**A comparison of point defects in crystals that contain zirconium by distance to the site's neighbours and change in volume per atom**

I used the chgnet package with CHGNet 0.3.0 to calculate the distance to the site's neighbours and change in volume per atom for 8 point defects in crystals that contain zirconium. The table gives the values I obtained.

```
crystal   crystal structure                                             defect  mean distance to neighbours (Å)  change in volume (%)
BaZrO3                 Cmmm  16.7% Nb, +1.2% biaxial strain in the (110) plane                           2.0630                 -0.79
ZrO2                 P2_1/c                          H-doped, cell of 24 atoms                           2.1650                 -0.26
ZrHf3O8               P-4m2                                           16.7% Bi                           2.2252                  4.14
Zr3MoN4               P-6m2                         Hf-doped, cell of 32 atoms                           2.2566                 -0.25
ZrTi2CN2               P3m1                                              25% B                           2.2728                  2.88
Zr2HfN3               P-3m1                                            8.33% O                           2.3298                 -0.52
Zr2CS              P6_3/mmc                                              25% N                           2.4194                 -4.71
ZrZn2Al              P4/mmm                                           12.5% Cd                           2.9480                  0.98
```

At the top of the range for change in volume per atom is ZrHf3O8 with 16.7% Bi with 4.14 %, and at the bottom is Zr2CS with 25% N with -4.71 %. I could not find any clear relation between the change in volume per atom and the distance to the site's neighbours in this table.